## A survey of maximum zone-centre phonon frequency without LO shift, lattice parameter c and minimum optical phonon frequency in crystals of the NiAs type

Listed below are 12 crystals of the NiAs type together with their maximum zone-centre phonon frequency without LO shift, lattice parameter c and minimum optical phonon frequency, as calculated with PET-MAD-S 1.6 in UPET 0.3.1. Only the mean atomic mass is not a calculated quantity here. It is determined by the chemical formula.

| crystal | mean atomic mass (u) | max. phonon at Γ, no LO shift (cm⁻¹) | c (Å) | min. optical phonon at Γ (cm⁻¹) |
|---|---|---|---|---|
| SnPb | 163 | 89.60 | 7.49 | 40 |
| PtSn | 157 | 184.57 | 5.48 | 81 |
| CuBi | 136 | 179.73 | 5.18 | 60 |
| PtGe | 134 | 205.61 | 5.39 | 66 |
| InSn | 117 | 128.06 | 6.57 | 75 |
| PdSn | 113 | 209.01 | 5.60 | 107 |
| NiSn | 89 | 257.05 | 5.06 | 135 |
| NbSe | 86 | 240.57 | 7.21 | 129 |
| PdS | 69 | 242.49 | 5.79 | 87 |
| NbS | 62 | 377.67 | 6.68 | 141 |
| NbC | 52 | 788.04 | 5.53 | 162 |
| TiS | 40 | 330.76 | 6.40 | 217 |

As a rule, crystals with a higher minimum optical phonon frequency also tend to have a higher maximum zone-centre phonon frequency without LO shift, though the tendency is not strict. The tendency breaks down for PtSn and PtGe: PtSn has the higher minimum optical phonon frequency of the two (81 cm⁻¹ against 66 cm⁻¹), yet its maximum zone-centre phonon frequency without LO shift (184.57 cm⁻¹) is lower than that of PtGe (205.61 cm⁻¹). Along NiSn 257.05 cm⁻¹, PdSn 209.01 cm⁻¹, PtSn 184.57 cm⁻¹, in which one element descends its group of the periodic table, the maximum zone-centre phonon frequency without LO shift goes down with every step.